Calculated minimum direct gaps for 6 crystals of four elements (PW91, Quantum ESPRESSO 7.5). Geometries: taken from a prior relaxation with LDA. Mean atomic masses were taken from the formulae and are not outputs of the runs.

```
crystal,structure,minimum direct gap (eV),mean atomic mass (u)
Mg2TiGeO6,R3,3.48,26.5
Al3GaIn2N6,P3m1,2.40,38.7
Sc2Al3GaN6,P3m1,1.93,27.1
SiGeSe2S2,C2,1.70,53.8
CuBiSeO,P4/nmm,0.53,91.9
AlIn4As2P3,R3m,0.52,72.9
```

Of all entries, Mg2TiGeO6 shows the largest minimum direct gap (3.48 eV) and AlIn4As2P3 the smallest (0.52 eV). The minimum direct gap broadly runs against the mean atomic mass: a higher mean atomic mass usually comes with a smaller minimum direct gap. The trend fails for Al3GaIn2N6 and Sc2Al3GaN6. Although the mean atomic mass of Al3GaIn2N6 is higher (38.7 u, against 27.1 u), its minimum direct gap is larger, at 2.40 eV against 1.93 eV.